For this sheet I ran PBE calculations in VASP 6.6.1 on 8 sheets that contain hafnium. The table gives the resulting band gap and mean nearest-neighbour distance.

| crystal | band gap (eV) | mean nearest-neighbour distance (Å) |
|---|---|---|
| ZrHfSeSO4 | 0.814 | 2.015 |
| HfRe2MoSe4S4 | 0.509 | 2.458 |
| HfPtSe3S | 0.561 | 2.527 |
| HfTiTeSe3 | 0.000 | 2.637 |
| Hf3TeSe4S | 0.478 | 2.645 |
| Hf4Te3Se2S3 | 0.000 | 2.648 |
| HfTeSe2 | 0.000 | 2.677 |
| HfTaTe4 | 0.000 | 2.837 |

The mean band gap is 0.096 eV among the 5 crystals that contain tellurium and 0.628 eV among the others. In most cases, the crystal with the larger band gap has the smaller mean nearest-neighbour distance. The tendency does not hold for HfPtSe3S and HfRe2MoSe4S4: although the band gap of HfPtSe3S (0.561 eV) is larger than that of HfRe2MoSe4S4 (0.509 eV), the mean nearest-neighbour distance of HfPtSe3S (2.527 Å) is larger than that of HfRe2MoSe4S4 (2.458 Å).